Listed below are the formation energy and volume per atom of 13 crystals that contain oxygen. The numbers come from calculations with PBE as the method and SIESTA 5.4.2 as the code. Unlike the other columns, the mean atomic mass needs no calculation. It is fixed by the chemical formula.

```
crystal              formation energy (eV/atom)  mean atomic mass (u)  volume per atom (Å³)
RbNaO6 (I222)                           -0.6594                 25.56                  16.5
Na5In3O4 (Cmmm)                         -0.9713                 43.62                  17.9
KNaO (half-Heusler)                     -1.1252                 26.03                  19.0
K2Sn2O3 (R-3m)                          -1.4317                 51.94                  22.7
Re3MoO12 (Cmmm)                         -1.8203                 52.91                  13.6
ScGaCu2O4 (P-3m1)                       -1.8349                 38.22                  12.3
Mg3Cd2O5 (I4/mmm)                       -2.0010                 37.77                  11.7
Mg2Zn2SiSnO8 (Imm2)                     -2.0521                 32.44                  11.0
TaW3O8 (Cmmm)                           -2.1433                 71.71                  11.5
CaLiSiHO4 (P2_1)                        -2.5542                 17.51                  11.1
NaLiTi4O6 (P-3m1)                       -2.5740                 26.45                  10.1
NaNbO3 (R3c)                            -2.5804                 32.78                  12.4
Li2TaNbO6 (C2)                          -2.6338                 38.37                  12.5
```

The volume per atom spans from 10.1 Å³ for NaLiTi4O6 to 22.7 Å³ for K2Sn2O3. As a rule, where the volume per atom is larger, the formation energy is higher too.

The volume per atom of Li2TaNbO6 is larger than that of Mg2Zn2SiSnO8, 12.5 Å³ compared with 11.0 Å³, and still its formation energy is lower: -2.6338 eV/atom for Li2TaNbO6, -2.0521 eV/atom for Mg2Zn2SiSnO8. Another case of this kind involves K2Sn2O3 and RbNaO6. Although K2Sn2O3 has the larger volume per atom of the two, 22.7 Å³ compared with 16.5 Å³, its formation energy of -1.4317 eV/atom is lower than the value of -0.6594 eV/atom found for RbNaO6. Close agreement in volume per atom between ScGaCu2O4 and Li2TaNbO6, at 12.3 Å³ and 12.5 Å³, is not matched in formation energy, which comes to -1.8349 eV/atom and -2.6338 eV/atom respectively. The 3 crystals that contain lithium have a mean volume per atom of 11.2 Å³, the others one of 14.9 Å³.